**Values of minimum direct gaps in crystals of four elements**

The table lists the minimum direct gaps of 14 crystals of four elements, calculated with PBEsol in Quantum ESPRESSO 7.5. The calculations start from structures that had already been relaxed with LDA. Mean atomic masses in the table follow from the formulas and are not outputs of the calculations.

| crystal | structure | minimum direct gap (eV) | mean atomic mass (u) |
|---|---|---|---|
| KLi2BN2 | I4/mmm | 3.997 | 15.30 |
| YAgS2O8 | Amm2 | 2.878 | 32.41 |
| K2WSnF12 | Cmmm | 2.264 | 38.05 |
| ScInCu2O4 | C2/m | 1.333 | 43.86 |
| NaLaZr2O6 | Cm | 3.574 | 44.03 |
| Cs2LiYF6 | Fm-3m | 7.886 | 47.57 |
| ZnAl2Se2S2 | Cmm2 | 2.193 | 48.77 |
| Cs2NaYF6 | Fm-3m | 7.522 | 49.17 |
| Sc2ZnSe2S2 | Cmm2 | 1.980 | 53.91 |
| ZnCd2SeS2 | Cm | 0.953 | 72.22 |
| Cs2Zn3TeN2 | P6/mmm | 0.754 | 77.20 |
| NaTaSeS | P-6m2 | 1.031 | 78.74 |
| ZnPb2SeS2 | Cm | 1.022 | 103.81 |
| Cs2Nb2I3Br3 | Amm2 | 0.873 | 107.20 |

Among the crystals listed, Cs2LiYF6 has the largest minimum direct gap, at 7.886 eV, and Cs2Zn3TeN2 the smallest minimum direct gap, at 0.754 eV. On the whole, the minimum direct gap falls as the mean atomic mass rises, though the trend admits exceptions. Cs2LiYF6 has a higher mean atomic mass than YAgS2O8 (47.57 u against 32.41 u), yet its minimum direct gap is larger, at 7.886 eV against 2.878 eV. Another counterexample is Cs2NaYF6, whose mean atomic mass is higher than that of K2WSnF12 (49.17 u against 38.05 u), while its minimum direct gap, at 7.522 eV, is larger than the 2.264 eV of K2WSnF12. ZnAl2Se2S2 and Cs2NaYF6 have nearly the same mean atomic mass (48.77 u and 49.17 u) but clearly different values of the minimum direct gap, at 2.193 eV and 7.522 eV. Of the entries, 3 contain yttrium. Their minimum direct gap averages 6.095 eV, against 1.816 eV for the others.